We calculated the minimum direct gaps of 7 crystals that contain tin. The method was TASK, and the runs were done in GPAW. One point on the geometry. The structures come from an earlier relaxation with PBE+D3(BJ). Keep in mind that the mean atomic mass is not computed. It is fixed by the formula.

```
crystal      structure  minimum direct gap (eV)  mean atomic mass (u)
Hf2Sn2Se3S5         Cm                      0.2                    83
TiSnS4           P-3m1                      0.9                    49
GeSn3Se8         P-3m1                      1.1                    88
Ge2Sn2SeS7        P3m1                      1.1                    57
PtSnS4            P2/m                      1.5                    74
GeSnS4            P2/m                      1.7                    53
SnS2         CdI2 type                      2.7                    61
```

SnS2 has the largest minimum direct gap here, 2.7 eV. Hf2Sn2Se3S5 has the smallest, 0.2 eV. Sorting by minimum direct gap does not sort the mean atomic mass. The two look unrelated in this set of crystals. Look at the 3 crystals that contain selenium. On average their minimum direct gap is 0.8 eV. For the rest it is 1.7 eV.